For 7 crystals that contain tin we calculated the mean nearest-neighbour distance, density and formation energy with PBE, using GPAW. The results are collected in the table below.

| crystal | structure | mean nearest-neighbour distance (Å) | density (g/cm³) | formation energy (eV/atom) |
|---|---|---|---|---|
| SnPb2Te4 | Ama2 | 2.9191 | 6.7 | -0.2325 |
| Sr2SnBiP2 | P4mm | 2.7107 | 5.2 | -0.7022 |
| Sc2Ni2Sn | P4/mbm | 2.6277 | 6.3 | -0.6154 |
| CoNiCu4Sn2 | Amm2 | 2.5787 | 9.1 | 0.0041 |
| Ge5Sn | C2/m | 2.5228 | 5.2 | 0.0258 |
| Si3Ge3Sn2 | P3m1 | 2.4692 | 4.4 | 0.0951 |
| GeSn2N4 | P2_1/m | 1.9421 | 5.6 | 0.2567 |

The mean nearest-neighbour distance broadly decreases as the formation energy increases across the table. This tendency is not without exceptions. SnPb2Te4 has a higher formation energy than Sr2SnBiP2 (-0.2325 eV/atom against -0.7022 eV/atom), yet its mean nearest-neighbour distance is larger (2.9191 Å against 2.7107 Å). Of the crystals considered, SnPb2Te4 has the largest mean nearest-neighbour distance, at 2.9191 Å, whereas GeSn2N4, at 1.9421 Å, has the smallest.

PBE usually gives volumes slightly larger than measured, and so densities slightly too low.